# Table of density and Fermi velocity for crystals of two elements

The density and Fermi velocity listed here for 11 crystals of two elements are calculated values (RPBE, VASP 6.6.1).

| crystal | structure | density (g/cm³) | mean Fermi velocity (×10⁵ m/s) |
|---|---|---|---|
| NiW2 | I4/mmm | 16.056 | 1.99 |
| VW2 | Fmmm | 14.938 | 5.78 |
| PtSi | CsCl type | 12.545 | 9.08 |
| Ga2Au | antifluorite | 9.008 | 11.01 |
| ZrRu | CsCl type | 8.971 | 6.40 |
| NbC | Cmcm | 6.887 | 5.39 |
| CoSi | CsCl type | 6.567 | 2.52 |
| CrN | rock salt | 5.926 | 2.18 |
| YZn | CsCl type | 5.391 | 3.15 |
| TiN | rock salt | 5.255 | 6.84 |
| Al3In | I4/mmm | 4.122 | 13.90 |

The density ranges from 4.122 g/cm³ for Al3In to 16.056 g/cm³ for NiW2. No consistent trend links density and Fermi velocity in these data.